### Calculated Debye temperature, volume per atom and Young's modulus of crystals that contain oxygen

Using SevenNet 0.13.0 at the SevenNet-l3i5 level, I obtained the Debye temperature, volume per atom and Young's modulus for 16 crystals that contain oxygen, as tabulated below.

| crystal | elastic Debye temperature (K) | volume per atom (Å³) | Young's modulus (GPa) |
|---|---|---|---|
| HfTi2Pb3O9 (Pmm2) | 257.74 | 13.928 | 75.0 |
| NaSb3H2O9 (P-1) | 271.41 | 13.802 | 42.1 |
| Sc4Se3O3 (R32) | 314.04 | 17.519 | 71.5 |
| MgZnCdCuO4 (Pm) | 314.62 | 13.316 | 70.0 |
| La2TiSnO6 (R-3) | 319.99 | 14.643 | 89.8 |
| CdO (rock salt) | 324.63 | 13.707 | 113.2 |
| TiO2 (Fd-3m) | 362.83 | 24.786 | 49.4 |
| LaYTaNbO8 (P2) | 414.26 | 13.386 | 148.8 |
| Ga4CO4 (Cmc2_1) | 425.77 | 14.164 | 116.2 |
| Hf2TiTaO8 (P2/m) | 454.63 | 12.137 | 210.0 |
| Zr3HfO8 (P1) | 512.59 | 12.101 | 216.0 |
| ZrHfTi2N4O2 (P1) | 518.79 | 11.776 | 212.0 |
| Zr4GeO10 (R-3m) | 538.02 | 10.999 | 207.3 |
| ZrO2 (P2_1/c) | 546.49 | 12.236 | 208.0 |
| FeNi3O4 (Pm-3m) | 600.29 | 9.692 | 247.6 |
| Li2NbVO6 (P4/m) | 702.43 | 10.894 | 214.3 |

- The Debye temperature ranges from 257.74 K for HfTi2Pb3O9 to 702.43 K for Li2NbVO6.
- Crystals with a higher Young's modulus tend to have a higher Debye temperature as well.
- Compare HfTi2Pb3O9 and TiO2. The Young's modulus of HfTi2Pb3O9 is higher (75.0 GPa against 49.4 GPa), but its Debye temperature is lower (257.74 K against 362.83 K), contrary to the tendency.
- The 4 crystals that contain zirconium have a mean Debye temperature of 528.97 K, against 396.89 K for the rest.